### Films with (001) faces: electron affinity and minimum direct gap

The table lists electron affinity and minimum direct gap for 16 films with (001) faces, calculated with PBE+D3(BJ) in VASP. All structures had been relaxed with PBE before these calculations.

```
crystal,crystal structure,film,electron affinity (eV),minimum direct gap (eV)
AlInO3(001),C2/m,5.9 Å,5.41,1.035
KF(001),rock salt,16.3 Å,0.80,5.175
LiInO2(001),I4_1/amd,7.1 Å,4.42,1.414
SiO2(001),rutile,16.2 Å,4.25,2.420
GeSnO4(001),P2/c,10.1 Å,6.64,0.733
CsI3(001),Pnma,15.7 Å,4.13,1.951
BaMgAg2O4(001),–,"9 Å, Mg at the surface",4.54,0.553
MgSiO3(001),C2/m,11.1 Å,3.51,2.553
SiGeO4(001),P2_1,21.4 Å,5.52,2.548
SrCaGe(001),Pnma,18.4 Å,2.37,0.169
ZnO(001),rock salt,10.8 Å,4.50,1.965
BaAgO2(001),–,"9 Å, Ba at the surface",3.34,0.873
LiAlO2(001),P4_12_12,4.7 Å,2.56,3.499
CdSb(001),Pbca,13.1 Å,3.99,0.491
CdAs(001),Pbca,12.2 Å,4.11,0.482
CsGaS2(001),C2/c,16.6 Å,2.58,2.659
```

- GeSnO4(001) has the largest electron affinity in the table, 6.64 eV. The smallest electron affinity, 0.80 eV, belongs to KF(001).
- In this set, the electron affinity does not follow the minimum direct gap in any clear way.
- The 10 crystals that contain oxygen have a mean electron affinity of 4.47 eV, the others one of 3.00 eV.